This table holds calculated formation energy, band gap and effective electron mass for 13 crystals that contain magnesium. The calculations used WC as implemented in GPAW. Mean atomic mass is taken from the formula, not from the calculations.

```
crystal            structure  formation energy (eV/atom)  band gap (eV)  electron mass (mₑ)  mean atomic mass (u)
MgHgTeSe                P3m1                     -0.6165            0.3               0.050                   108
Mg2HgTe2Se             I-4m2                     -0.7143            0.8               0.091                    97
MgZnCdTe3               P3m1                     -0.5200            1.0               0.093                    97
Mg3AsP                  P3m1                     -0.6457            1.0               0.325                    36
Mg3P2                  P-3m1                     -0.6757            1.1               0.335                    27
Mg4PI5                 P-62m                     -0.9725            1.3               0.233                    76
Ca2MgTe3               P-3m1                     -1.3769            1.5               0.373                    81
MgTiO3      cubic perovskite                     -2.5883            1.7               0.317                    24
Ca2MgSe3               P-3m1                     -1.7854            2.1               0.406                    57
Ca2MgS3                P-3m1                     -1.9731            2.4               0.432                    33
MgAl2S4               spinel                     -1.2542            2.4               0.388                    30
Mg4PCl5                P-62m                     -1.5039            2.7               0.325                    31
MgCd2F6                P-3m1                     -2.5406            3.4               0.450                    40
```

The largest band gap belongs to MgCd2F6, at 3.4 eV. The smallest band gap belongs to MgHgTeSe, at 0.3 eV. In most cases, the formation energy is lower where the band gap is larger. Mg4PCl5 has a larger band gap than MgTiO3 (2.7 eV against 1.7 eV). Its formation energy is nevertheless higher: -1.5039 eV/atom against -2.5883 eV/atom.

Expect band gaps from WC to be smaller than measured gaps as a rule.